For 6 crystals of space group Pmc2_1 that contain tellurium, the band gap, density, lattice parameter a and maximum zone-centre phonon frequency without LO shift were calculated with PBEsol using the unnamed plane-wave code, and the results are given below.

<table>
<tr><th>crystal</th><th>band gap (eV)</th><th>density (g/cm³)</th><th>a (Å)</th><th>max. phonon at Γ, no LO shift (cm⁻¹)</th></tr>
<tr><td>MgZnTe2</td><td>1.593</td><td>4.678</td><td>4.3937</td><td>258</td></tr>
<tr><td>ZnBeTe2</td><td>1.580</td><td>5.513</td><td>4.1030</td><td>474</td></tr>
<tr><td>MgCdTe2</td><td>1.484</td><td>4.817</td><td>4.5778</td><td>252</td></tr>
<tr><td>ZnCdTe2</td><td>0.872</td><td>5.817</td><td>4.4126</td><td>179</td></tr>
<tr><td>CdPbTe2</td><td>0.632</td><td>6.230</td><td>4.6059</td><td>152</td></tr>
<tr><td>HgCdTe2</td><td>0.000</td><td>6.862</td><td>4.5953</td><td>150</td></tr>
</table>

The highest density in the table is found for HgCdTe2 (6.862 g/cm³), the lowest for MgZnTe2 (4.678 g/cm³). The density and the band gap largely run in opposite directions: the larger the band gap, the lower the density in most cases. One deviation is found for ZnBeTe2 and MgCdTe2. The band gap is 1.580 eV for ZnBeTe2 and 1.484 eV for MgCdTe2, while the density is 5.513 g/cm³ and 4.817 g/cm³, so the density of ZnBeTe2 is higher despite its larger band gap.

Calculated band gaps from PBEsol usually fall below the measured ones.